**Overview of minimum direct gap, electron affinity and ionisation energy for films with (100) faces**

For 9 films with (100) faces, the table lists minimum direct gap, electron affinity and ionisation energy. These are calculated values, obtained with PBE+D4 in VASP 6.6.1. The structures had already been relaxed with PBE before any of these calculations.

| crystal | crystal structure | film | minimum direct gap (eV) | electron affinity (eV) | ionisation energy (eV) |
|---|---|---|---|---|---|
| Ga2O3(100) | C2/m | 12.1 Å | 1.99 | 5.05 | 7.0 |
| Mg5TeSe3S(100) | Imm2 | 8.6 Å | 2.02 | 3.44 | 5.5 |
| KAlHF3(100) | – | 7 Å, H at the surface | 5.91 | 1.62 | 7.2 |
| In2Se3(100) | Imm2 | 4.2 Å | 1.82 | 4.06 | 5.8 |
| InHO2(100) | Pmn2_1 | 10.0 Å | 1.56 | 4.97 | 6.5 |
| Zn2CdSeS2(100) | Imm2 | 6.0 Å | 1.88 | 3.92 | 5.8 |
| Al2O3(100) | C2/m | 5.8 Å | 4.26 | 2.75 | 7.0 |
| CaMgH4(100) | P2_1/m | 17.3 Å | 2.90 | 3.34 | 5.8 |
| MgSiO3(100) | C2/m | 6.3 Å | 4.93 | 2.91 | 7.7 |

- The minimum direct gap ranges from 1.56 eV for InHO2(100) up to 5.91 eV for KAlHF3(100).
- There is a general tendency for the minimum direct gap to be smaller where the electron affinity is larger.
- There are exceptions, such as Ga2O3(100) compared with In2Se3(100). The electron affinity is larger for Ga2O3(100), at 5.05 eV rather than 4.06 eV, and yet the minimum direct gap is larger, at 1.99 eV rather than 1.82 eV.
- If you take the 3 crystals that contain selenium, their mean minimum direct gap comes to 1.91 eV, against 3.59 eV for the remainder.